**Densities of states near the Fermi level for a set of crystals of space group P3m1 that contain gold**

Using FLEUR with PBEsol, we obtained the densities of states near the Fermi level of 9 crystals of space group P3m1 that contain gold, listed below. The geometries used here come from earlier relaxations with PBE. The mean atomic mass is set by the formula, not by the calculations.

| crystal | DOS within 0.2 eV of the Fermi level (states/eV per atom) | mean atomic mass (u) |
|---|---|---|
| InAuSe2 | 0.178 | 117.43 |
| Y2MgAu2Sn | 0.776 | 119.13 |
| InNiAuSn | 0.531 | 122.30 |
| Li3Au5 | 0.328 | 125.71 |
| InAuTe2 | 0.232 | 141.75 |
| CuAu2Sn | 0.394 | 144.05 |
| NiAuSnBi | 0.512 | 145.84 |
| InAgAu2Sn | 0.355 | 147.07 |
| InAgAu3 | 0.334 | 162.72 |

The density of states near the Fermi level does not follow the mean atomic mass in any obvious way here. In this set, the density of states near the Fermi level spans 0.178 states/eV per atom (InAuSe2) to 0.776 states/eV per atom (Y2MgAu2Sn). The 5 crystals that contain tin have a mean density of states near the Fermi level of 0.514 states/eV per atom, compared with 0.268 states/eV per atom for the rest.